The table lists maximum atomic spin moment and maximum gap near the Fermi level for 12 point defects in crystals that contain silicon, calculated with rSCAN in VASP. Atomic positions and cells were first relaxed with r2SCAN.

```
crystal	crystal structure	defect	max. spin moment of an atom (μB)	max. gap near the Fermi level (eV)
Mg2SiO4	P-3m1	Ga-doped, cell of 42 atoms	0.19	5.2
SiO2	P3_221	Al-doped, cell of 27 atoms	0.22	6.1
SrSiO3	C2/c	Sb-doped, cell of 30 atoms	0.27	1.7
Cs2SiF6	Fm-3m	Cu interstitial, cell of 37 atoms	0.34	2.2
Al2SiO5	P-1	Ga-doped, cell of 32 atoms	0.41	5.7
MgSiN2	I-42d	N interstitial, cell of 33 atoms	0.46	1.3
SiGe2SnO8	Cmmm	Ge vacancy, cell of 23 atoms	0.53	2.4
Y2Si2O7	C2/m	Hf-doped, cell of 33 atoms	0.55	4.7
Ge2SiN4	I-42d	Si vacancy, cell of 27 atoms	0.56	1.4
ZrHfSi2O8	P-4m2	12.5% N	0.58	1.0
HfSi2Ge2SnN8	P1	Si vacancy (site 2 of 2), cell of 27 atoms	0.60	0.6
Ni2SiO4	spinel	12.5% C	1.67	0.3
```

The maximum atomic spin moment and the maximum gap near the Fermi level tend to move in opposite directions: a larger maximum atomic spin moment mostly comes with a smaller maximum gap near the Fermi level. Hf-doped Y2Si2O7 does not fit this trend. Its maximum atomic spin moment is larger than that of Sb-doped SrSiO3 (0.55 μB against 0.27 μB), yet its maximum gap near the Fermi level is larger (4.7 eV against 1.7 eV).

The largest maximum atomic spin moment belongs to Ni2SiO4 with 12.5% C (1.67 μB), the smallest to Ga-doped Mg2SiO4 (0.19 μB). A similar maximum atomic spin moment need not mean a similar maximum gap near the Fermi level. Hf-doped Y2Si2O7 has 0.55 μB and 4.7 eV, the Si vacancy in Ge2SiN4 has 0.56 μB and 1.4 eV.